## Crystals of space group P-3m1 and their band gaps

We calculated the band gaps of 10 crystals of space group P-3m1 with GLLB-SC, using GPAW, and the results are listed below. Structure relaxation was done beforehand, using LDA. The mean atomic mass in the table is not a calculated result. It follows directly from the formula.

| crystal | mean atomic mass (u) | band gap (eV) |
|---|---|---|
| Sr2CaF6 | 36.59 | 13.07 |
| Cs2HfF6 | 62.03 | 12.09 |
| Cs2ZrF6 | 52.34 | 11.28 |
| Ba3SrTa2O9 | 67.03 | 6.20 |
| Mg3SeS2 | 36.00 | 4.24 |
| BaCa2As2 | 73.47 | 2.91 |
| BaCa2Sb2 | 92.20 | 2.34 |
| BaCa2Bi2 | 127.09 | 2.16 |
| Y2InN3 | 55.78 | 2.16 |
| BaMg2Bi2 | 120.78 | 1.53 |

On the whole, a higher mean atomic mass goes with a smaller band gap in this table. Expect some exceptions. Not every pair follows this. For Cs2HfF6 the mean atomic mass is 62.03 u and the band gap is 12.09 eV. For Mg3SeS2 they are 36.00 u and 4.24 eV. So the higher mean atomic mass here comes with the larger band gap. We see the same kind of exception with BaCa2As2 and Y2InN3. With 73.47 u, BaCa2As2 has a higher mean atomic mass than Y2InN3 at 55.78 u, but BaCa2As2 has a band gap of 2.91 eV, which is larger than the 2.16 eV found for Y2InN3. Sr2CaF6 and Mg3SeS2 almost match in mean atomic mass, at 36.59 u and 36.00 u, but differ clearly in band gap, at 13.07 eV and 4.24 eV. In the series BaCa2As2 2.91 eV, BaCa2Sb2 2.34 eV, BaCa2Bi2 2.16 eV, only one element changes, moving down a group, and the band gap decreases every time. Averaged over the 3 crystals that contain fluorine, the band gap is 12.15 eV, compared with 3.08 eV for the rest.